# Calculated densities for crystals of two elements

For 10 crystals of two elements, we calculated the densities with r2SCAN, using VASP 6.6.1. The results are given below. The mean atomic mass follows from the formula alone and does not depend on the calculations.

| crystal | structure | mean atomic mass (u) | density (g/cm³) |
|---|---|---|---|
| Ga4C3 | R-3m | 44.99 | 6.042 |
| Re2W | Fmmm | 185.42 | 20.252 |
| GaN | wurtzite | 41.87 | 6.078 |
| Al3Pt | P6_3/mmc | 69.01 | 7.288 |
| Zr3N4 | R-3m | 47.10 | 6.339 |
| InTe | NiAs type | 121.21 | 6.571 |
| NbAl3 | Cu3Au type | 43.46 | 4.615 |
| MoSe2 | rutile | 84.63 | 6.543 |
| GaFe3 | Fm-3m | 59.31 | 8.121 |
| HfO2 | P4_2/mnm | 70.16 | 9.409 |

A higher density is, in most cases, accompanied by a higher mean atomic mass. Compared with MoSe2, GaFe3 has a higher density (8.121 g/cm³ against 6.543 g/cm³) but a lower mean atomic mass (59.31 u against 84.63 u), contrary to the trend. Despite its heavier atoms, MoSe2 has the lower density. Its volume per atom is 21.5 Å³, compared with 12.1 Å³ for GaFe3.